## Crystals that contain gallium and their calculated effective electron mass and band gap

The table lists the effective electron mass and band gap of 8 crystals that contain gallium, as calculated with LDA in VASP 6.6.1. The structures entering these calculations were taken from an earlier relaxation with PBE. The column of mean atomic mass requires no calculation, as it is determined by the formula.

| crystal | structure | electron mass (mₑ) | band gap (eV) | mean atomic mass (u) |
|---|---|---|---|---|
| GaPO4 | P3_121 | 0.51 | 4.24 | 27.4 |
| Al3GaO6 | Cm | 0.36 | 3.44 | 24.7 |
| Al3Ga4InO12 | R3 | 0.27 | 2.97 | 33.3 |
| AlGa4In3O12 | R3 | 0.20 | 1.82 | 42.1 |
| AlGa3B2P6 | Cm | 0.35 | 0.77 | 37.0 |
| Sc3AlGaN5 | R3m | 0.39 | 0.62 | 30.2 |
| ScGaAs2 | R3m | 0.07 | 0.59 | 66.1 |
| AlGaSeO6 | P-42_1m | 0.26 | 0.44 | 30.2 |

In most cases, the crystals with a larger effective electron mass are those with a lower mean atomic mass. One exception concerns AlGa3B2P6 and AlGaSeO6. The effective electron mass is larger for AlGa3B2P6 (0.35 mₑ) than for AlGaSeO6 (0.26 mₑ), while the mean atomic mass of AlGa3B2P6, at 37.0 u, is higher than that of AlGaSeO6, at 30.2 u. The largest effective electron mass in the table belongs to GaPO4, at 0.51 mₑ, and the smallest to ScGaAs2, at 0.07 mₑ.